**The shear modulus, Poisson's ratio and volume per atom of crystals of space group P2, calculated**

Calculated values of shear modulus, Poisson's ratio and volume per atom follow for 8 crystals of space group P2. Method: PET-OMat-S. Program: UPET.

| crystal | shear modulus (GPa) | Poisson's ratio | volume per atom (Å³) |
|---|---|---|---|
| Fe2WMoO8 | 46.01 | 0.34 | 11.70 |
| HfV2WO8 | 49.96 | 0.35 | 12.96 |
| HfMn3Fe3SiGe5 | 85.81 | 0.24 | 13.74 |
| TiNbVSi6 | 116.92 | 0.21 | 13.94 |
| ZrHf2MoO8 | 40.61 | 0.39 | 14.11 |
| ZrTiVSi6 | 96.75 | 0.22 | 14.55 |
| Ti2Al5Pt | 37.56 | 0.36 | 15.92 |
| CrMoBi4 | 21.94 | 0.33 | 26.81 |

Crystals with a higher Poisson's ratio mostly have a lower shear modulus. HfV2WO8 goes against this. Its Poisson's ratio is higher than that of CrMoBi4 (0.35 against 0.33), yet its shear modulus is higher (49.96 GPa against 21.94 GPa). The Poisson's ratio ranges from 0.21 for TiNbVSi6 to 0.39 for ZrHf2MoO8.